Zirconium-doped crystals that contain oxygen: substitution energy and gap between filled and empty levels

Using Quantum ESPRESSO with PBEsol, the substitution energy and gap between filled and empty levels were calculated for 8 zirconium-doped crystals that contain oxygen, and the results are collected below.

```
crystal    crystal structure                                                              defect  substitution energy (eV)  gap between filled and empty levels (eV)
BaTiO3                   R3m  Zr-doped, +1% biaxial strain in the (0001) plane, cell of 35 atoms                      -0.8                                       2.4
YTaO4                   P2/c                                          Zr-doped, cell of 24 atoms                       1.3                                       0.0
ScTaO4                  Pnc2                                          Zr-doped, cell of 24 atoms                       1.4                                       0.0
LiPb2BiO6                 R3                                          Zr-doped, cell of 30 atoms                      -7.6                                       1.0
La2O3                  P-3m1                                          Zr-doped, cell of 30 atoms                       1.9                                       0.0
MgHfTiO5                C2/m                                          Zr-doped, cell of 48 atoms                       0.4                                       3.0
Hf3TiO8                I-42m                                          Zr-doped, cell of 24 atoms                       0.3                                       3.4
TaNbO5                    Pm                                          Zr-doped, cell of 28 atoms                       0.8                                       0.0
```

Crystals with a larger gap between filled and empty levels tend to have a lower substitution energy. The tendency does not hold for Zr-doped MgHfTiO5 and Zr-doped LiPb2BiO6. Although Zr-doped MgHfTiO5 has a larger gap between filled and empty levels (3.0 eV, against 1.0 eV for Zr-doped LiPb2BiO6), its substitution energy of 0.4 eV is higher than the -7.6 eV of Zr-doped LiPb2BiO6.